**Calculated density of states near the Fermi level and maximum atomic spin moment for films that contain palladium**

For 10 films that contain palladium, I calculated the density of states near the Fermi level and maximum atomic spin moment with PBEsol in the unnamed code, and the results are in the table below.

| crystal | crystal structure | film | DOS within 0.2 eV of the Fermi level (states/eV per atom) | max. spin moment of an atom (μB) |
|---|---|---|---|---|
| Ni3Pd(110) | – | 8 Å, Pd at the surface | 1.7 | 0.8 |
| Ni6AuPd(110) | – | 8 Å, Au at the surface | 1.6 | 0.8 |
| Ni4Pd(10-11) | R-3m | 8.8 Å | 1.6 | 0.8 |
| NiCuPd2(110) | – | 8 Å, Cu at the surface | 1.4 | 0.8 |
| CoPd(11-20) | WC type | 4.0 Å | 1.4 | 2.0 |
| Co4Pd3(100) | C2/m | 5.2 Å | 1.2 | 1.9 |
| Fe3CoNiPd(010) | Amm2 | 3.6 Å | 1.1 | 2.9 |
| FePd(10-10) | R-3m | 3.9 Å | 0.9 | 3.2 |
| Th5Mn4Pd6Si10(100) | – | 10 Å, Mn at the surface | 0.8 | 2.7 |
| MnPdGe(10-10) | P-62m | 4.1 Å | 0.6 | 3.7 |

- There is a tendency for a larger maximum atomic spin moment to come with a lower density of states near the Fermi level.
- CoPd(11-20) doesn't follow this. Its maximum atomic spin moment is larger than that of Co4Pd3(100) (2.0 μB against 1.9 μB), yet its density of states near the Fermi level, 1.4 states/eV per atom, is higher than the 1.2 states/eV per atom of Co4Pd3(100).
- Averaged over the 5 crystals that contain nickel, the density of states near the Fermi level comes to 1.5 states/eV per atom. For the rest it is 1.0 states/eV per atom.